We calculated the volume per atom and density of 7 crystals of space group P-1 with PET-OMAD-S, using UPET 0.3.1, and collect the values below. The mean atomic mass listed here is derived from the formula rather than calculated.

| crystal | mean atomic mass (u) | volume per atom (Å³) | density (g/cm³) |
|---|---|---|---|
| Na4PbO4 | 40.4 | 15.74 | 4.3 |
| RuSb4 | 117.6 | 25.12 | 7.8 |
| ZrHfSi4 | 63.7 | 16.10 | 6.6 |
| Li9Al4 | 13.1 | 16.30 | 1.3 |
| HfTa2Nb2C5 | 78.6 | 11.20 | 11.7 |
| V2GaInO8 | 34.5 | 10.42 | 5.5 |
| TaVO5 | 44.6 | 11.02 | 6.7 |

The mean atomic mass and the density tend to move together. Where the mean atomic mass is higher, the density is mostly higher too. Compare Na4PbO4 and V2GaInO8: the mean atomic mass is 40.4 u for Na4PbO4 and 34.5 u for V2GaInO8, while the density is 4.3 g/cm³ and 5.5 g/cm³. Against the tendency, the density of Na4PbO4 is lower. The atoms of Na4PbO4 are heavier than those of V2GaInO8, yet Na4PbO4 has the lower density. This follows from its larger volume per atom, 15.74 Å³ compared with 10.42 Å³. At the top of the density range stands HfTa2Nb2C5 with 11.7 g/cm³. At the bottom stands Li9Al4 with 1.3 g/cm³.